Table: mean nearest-neighbour distance and density for crystals that contain tin

We ran SCAN calculations in VASP on 10 crystals that contain tin and collected their mean nearest-neighbour distance and density in the table below. No calculation is needed for the mean atomic mass: it follows from the chemical formula.

```
crystal        structure  mean nearest-neighbour distance (Å)  density (g/cm³)  mean atomic mass (u)
GeSnO4              Cmmm                               1.9229             6.61                 42.56
HfSn2N4           P2_1/m                               2.0357             6.85                 67.42
MgSnN2               R3m                               2.0465             5.06                 42.76
SiGe2Sn              R3m                               2.4625             4.87                 73.01
SnS2              rutile                               2.5116             4.33                 60.94
TiNiSn      half-Heusler                               2.5441             7.38                 75.09
MgCu2SnTe4           I-4                               2.6176             5.49                 97.56
SiSn7               P3m1                               2.7516             5.38                107.38
YPtSn       half-Heusler                               2.8457             9.42                134.23
SnPb2SeS2         I4/mmm                               2.9513             7.07                112.70
```

Of all the entries, SnPb2SeS2 has the largest mean nearest-neighbour distance, at 2.9513 Å, and GeSnO4 has the smallest, at 1.9229 Å. Crystals with a larger mean nearest-neighbour distance tend to have a higher mean atomic mass as well, though this is a tendency and not a strict rule. An exception to watch for is MgSnN2. Its mean nearest-neighbour distance of 2.0465 Å is above the 2.0357 Å of HfSn2N4, and still its mean atomic mass (42.76 u) is lower than that of HfSn2N4 (67.42 u).